## Gadolinium-doped crystals, calculated distance to the site's neighbours, maximum atomic spin moment and substitution energy

The distance to the site's neighbours, maximum atomic spin moment and substitution energy below were calculated for 8 gadolinium-doped crystals with PBEsol, using the unnamed plane-wave code.

| crystal | crystal structure | defect | mean distance to neighbours (Å) | max. spin moment of an atom (μB) | substitution energy (eV) |
|---|---|---|---|---|---|
| TiO2 | I4_1/amd | Gd-doped, cell of 30 atoms | 2.1972 | 6.7 | 2.43 |
| ZrO2 | P4_2/nmc | Gd-doped, cell of 24 atoms | 2.2835 | 6.7 | 2.38 |
| Y2O3 | C2/m | Gd-doped, cell of 45 atoms | 2.3682 | 6.8 | 0.25 |
| Ce2YO3 | P-3m1 | Gd-doped, cell of 24 atoms | 2.3887 | 6.7 | 0.05 |
| MoP | WC type | Gd-doped, cell of 36 atoms | 2.5727 | 6.9 | 0.73 |
| Ru | hcp | Gd-doped, cell of 36 atoms | 2.7626 | 6.9 | 1.76 |
| LaMnSi2 | Cmcm | Gd-doped, −1% biaxial strain in the (010) plane, cell of 32 atoms | 3.1357 | 7.0 | -0.17 |
| LaCo2Ge2 | I4/mmm | Gd-doped, cell of 25 atoms | 3.1816 | 7.0 | -0.13 |

A higher substitution energy tends to go with a smaller distance to the site's neighbours. Compare Gd-doped Ru with Gd-doped Y2O3. With 1.76 eV, Gd-doped Ru has the higher substitution energy (against 0.25 eV), yet its distance to the site's neighbours of 2.7626 Å is larger than the 2.3682 Å of Gd-doped Y2O3. Of all entries, Gd-doped TiO2 has the highest substitution energy (2.43 eV) and Gd-doped LaMnSi2 the lowest (-0.17 eV). Neutral defects only. The energies assume atoms are exchanged with the pure elements.